The table below lists transverse speed of sound and Poisson's ratio for 9 crystals of space group P2/c. All values were calculated with PET-OMAD-S in UPET 0.3.1.

| crystal | transverse speed of sound (km/s) | Poisson's ratio |
|---|---|---|
| Ta2Pd5Ir5 | 2.7 | 0.2829 |
| ScNbO4 | 3.5 | 0.3367 |
| YTaSe4 | 1.9 | 0.3408 |
| TaNbSb4 | 2.7 | 0.2314 |
| NbAlO4 | 4.0 | 0.3240 |
| NbGaO4 | 3.5 | 0.3330 |
| YTaS4 | 2.4 | 0.3278 |
| NbInO4 | 3.1 | 0.3372 |
| SrCaSi4 | 3.4 | 0.2383 |

- The transverse speed of sound ranges from 1.9 km/s for YTaSe4 to 4.0 km/s for NbAlO4.
- No clear link between the Poisson's ratio and the transverse speed of sound appears in these results.
- Mean transverse speed of sound: 2.4 km/s for the 4 crystals that contain tantalum, 3.5 km/s for the rest.
- Going down the group, with all else fixed, the transverse speed of sound drops steadily: NbAlO4 4.0 km/s, NbGaO4 3.5 km/s, NbInO4 3.1 km/s.